The table lists 18 films with (11-20) faces with their maximum atomic spin moment and work function. All values were calculated with PBEsol in GPAW.

```
crystal,crystal structure,film,max. spin moment of an atom (μB),work function (eV)
LiFeO2(11-20),R-3m,5.6 Å,3.43,4.042
MnSb(11-20),NiAs type,6.0 Å,3.33,4.395
CrTe(11-20),NiAs type,10.1 Å,3.18,4.215
FePt(11-20),R-3m,6.7 Å,3.01,4.741
TiCrSb2(11-20),P-3m1,8.1 Å,3.00,4.400
FePd(11-20),R-3m,4.0 Å,2.96,4.620
FeNi(11-20),R-3m,6.2 Å,2.87,4.368
FeCo3(11-20),P-6m2,7.4 Å,2.82,4.366
CsVBr3(11-20),P6_3/mmc,11.2 Å,2.45,3.042
CoPd(11-20),WC type,9.3 Å,2.01,4.608
CoCuPt(11-20),P3m1,6.6 Å,1.92,4.829
CoAg(11-20),WC type,4.0 Å,1.91,4.518
CoCu(11-20),R-3m,7.4 Å,1.79,4.493
AlCoRh(11-20),P3m1,4.0 Å,1.67,4.305
Al2Co(11-20),P-3m1,6.9 Å,1.12,4.171
AlCo(11-20),WC type,4.1 Å,1.07,4.220
NiPt(11-20),R-3m,6.7 Å,0.88,4.884
VC(11-20),WC type,5.6 Å,0.00,3.753
```

Here the maximum atomic spin moment does not follow the work function in any clear way. Compare CrTe(11-20) and Al2Co(11-20). Their work function is nearly the same, 4.215 eV and 4.171 eV. Their maximum atomic spin moment, however, differs clearly: 3.18 μB and 1.12 μB. The maximum atomic spin moment reaches its maximum for LiFeO2(11-20) and its minimum for VC(11-20). The two values are 3.43 μB and 0.00 μB.